This table lists density and lattice parameter a for 13 crystals of space group Pmmn. All values were calculated with rev-vdW-DF2 in VASP.

| crystal | density (g/cm³) | a (Å) |
|---|---|---|
| AlClO | 2.91 | 3.16 |
| Sn2PbO3 | 7.26 | 3.95 |
| CrSBr | 4.12 | 3.52 |
| WMoS4 | 6.30 | 3.17 |
| ScBN2 | 3.63 | 2.83 |
| WTeO6 | 6.93 | 3.78 |
| WMoSe4 | 8.02 | 3.30 |
| NiSBr | 4.75 | 3.37 |
| FeClO | 3.78 | 3.26 |
| TiClO | 3.41 | 3.24 |
| RhSBr | 5.43 | 3.57 |
| WMoTe4 | 8.60 | 3.54 |
| GaInN2 | 6.70 | 3.49 |

The lattice parameter a ranges from 2.83 Å for ScBN2 to 3.95 Å for Sn2PbO3. Where the density is higher, the lattice parameter a is usually larger too. WMoSe4 and RhSBr run against this tendency. The density of WMoSe4 is higher, at 8.02 g/cm³ against 5.43 g/cm³. Yet its lattice parameter a is smaller, at 3.30 Å against 3.57 Å. In WMoS4 3.17 Å, WMoSe4 3.30 Å, WMoTe4 3.54 Å, one element goes down its group of the periodic table. The lattice parameter a increases steadily along the series.